### Calculated band gaps for crystals that contain tin

This table lists the band gaps of 10 crystals that contain tin, as calculated with LDA in SIESTA. Relaxation of the structures had been done with PBEsol in advance. The mean atomic mass is not a calculated result but follows from the formula.

```
crystal,structure,mean atomic mass (u),band gap (eV)
HfVSn2S8,C2/m,60,0.000
ZrCd2SnO6,P4/mmm,53,0.000
Hf4Cu3SnO12,Im-3,61,0.000
Sr2RuSnO6,C2/m,49,0.000
Mn3Sn,P6_3/mmc,71,0.000
Sn3N4,P31c,59,0.374
Hf2Ni2GeSn,P-4m2,111,0.518
Sr2TiSnO6,I4/m,44,2.959
Ba4Zr2HfSnO12,P4/mmm,61,3.225
Zr2HfSnO8,I-4,51,3.657
```

With almost equal mean atomic mass (60 u for HfVSn2S8, 61 u for Ba4Zr2HfSnO12), the two still differ clearly in band gap: 0.000 eV and 3.225 eV. In these data, mean atomic mass and band gap do not appear to be related in any clear way. Of the crystals in the table, 3 contain zirconium. Their mean band gap is 2.294 eV, while the remaining ones average 0.550 eV.